# Calculated density and mean nearest-neighbour distance for crystals that contain gold

Using UPET with PET-OMAD-S, we obtained the density and mean nearest-neighbour distance of 15 crystals that contain gold, listed in the table below.

| crystal | structure | density (g/cm³) | mean nearest-neighbour distance (Å) |
|---|---|---|---|
| Au5Pt3 | R-3m | 20.218 | 2.822 |
| Ta3Au | Fm-3m | 17.754 | 2.822 |
| InAu4Sb | R3 | 14.453 | 2.808 |
| Al3Au | Fm-3m | 6.904 | 2.790 |
| ScAuSn | half-Heusler | 9.074 | 2.778 |
| LiAuRh2Pb8 | P422 | 12.503 | 2.916 |
| BeAu | CsCl type | 13.610 | 2.537 |
| MgAu | CsCl type | 10.662 | 2.818 |
| InAg3Au3Sn | P3m1 | 13.198 | 2.906 |
| AgAu4 | Immm | 17.628 | 2.850 |
| AuPdPb4 | I422 | 12.974 | 2.975 |
| AuPt3 | Cmmm | 21.023 | 2.771 |
| CdAg2Au | Heusler | 12.543 | 2.826 |
| Zn4GaAuOs2 | R-3m | 13.476 | 2.607 |
| MgAuPt4 | P-6 | 17.982 | 2.749 |

AuPt3 reaches the highest density in the table (21.023 g/cm³), while Al3Au has the lowest (6.904 g/cm³). Sorting the crystals by mean nearest-neighbour distance gives no recognizable pattern in the density. Ta3Au and MgAu have nearly the same mean nearest-neighbour distance, 2.822 Å and 2.818 Å, but clearly different densities, 17.754 g/cm³ and 10.662 g/cm³. Averaged over the 3 crystals that contain platinum, the density is 19.741 g/cm³. The remaining crystals average 12.898 g/cm³.